Using tblite 0.8.0 at the GFN1-xTB level, the band gap and volume per atom were worked out for 14 crystals that contain boron, as the table shows.

| crystal | structure | band gap (eV) | volume per atom (Å³) |
|---|---|---|---|
| B3As2N | Cmc2_1 | 2.8 | 10.360 |
| B4As3P | Cm | 2.1 | 12.798 |
| B3PN2 | P3m1 | 1.8 | 7.847 |
| B4AsP3 | Amm2 | 1.8 | 12.253 |
| BAs | zinc blende | 1.3 | 13.057 |
| B6PN5 | P-62m | 1.1 | 9.861 |
| B4SbP3 | Amm2 | 1.0 | 13.103 |
| AlB3As2P2 | Cm | 0.6 | 14.585 |
| GaB7P4N4 | Pmm2 | 0.4 | 12.810 |
| AlB7P8 | Fmm2 | 0.3 | 16.614 |
| GaB5AsN5 | P1 | 0.0 | 12.323 |
| B3As2N | P3m1 | 0.0 | 10.886 |
| B7SbN8 | Amm2 | 0.0 | 10.514 |
| B6PN5 | Amm2 | 0.0 | 9.676 |

The band gaps did not follow the volumes per atom in any evident way. The volume per atom hardly separated B4AsP3 from GaB5AsN5 (12.253 Å³ against 12.323 Å³). The band gap did, at 1.8 eV against 0.0 eV.